Calculated volume per atom and net spin moment per atom for a set of crystals that contain tellurium

The table lists volume per atom and net spin moment per atom for 8 crystals that contain tellurium, calculated at the PBE level with the unnamed code.

```
crystal,volume per atom (Å³),net moment per atom (μB)
Cr2NiTe4 (C2/m),22.648,0.76
FeGe3Te2SeS (Pm),25.137,0.50
MnCdTe2 (P4/mmm),26.763,1.20
MnTe2 (Fd-3m),27.125,0.99
MnZn2Te3 (Imm2),30.000,0.00
DyTlTeSe (R3m),32.353,1.21
NdTe (rock salt),33.476,1.87
MnCdTe2 (R3m),34.027,1.25
```

Net spin moment per atom and volume per atom tend to increase together across the table. Counter to this, the volume per atom of Cr2NiTe4 (22.648 Å³) is smaller than that of MnZn2Te3 (30.000 Å³), although Cr2NiTe4 has the larger net spin moment per atom (0.76 μB against 0.00 μB). MnCdTe2 (P4/mmm) and DyTlTeSe match closely in net spin moment per atom, at 1.20 μB and 1.21 μB, yet their volumes per atom are 26.763 Å³ and 32.353 Å³. The volume per atom ranges from 22.648 Å³ for Cr2NiTe4 to 34.027 Å³ for MnCdTe2 (R3m).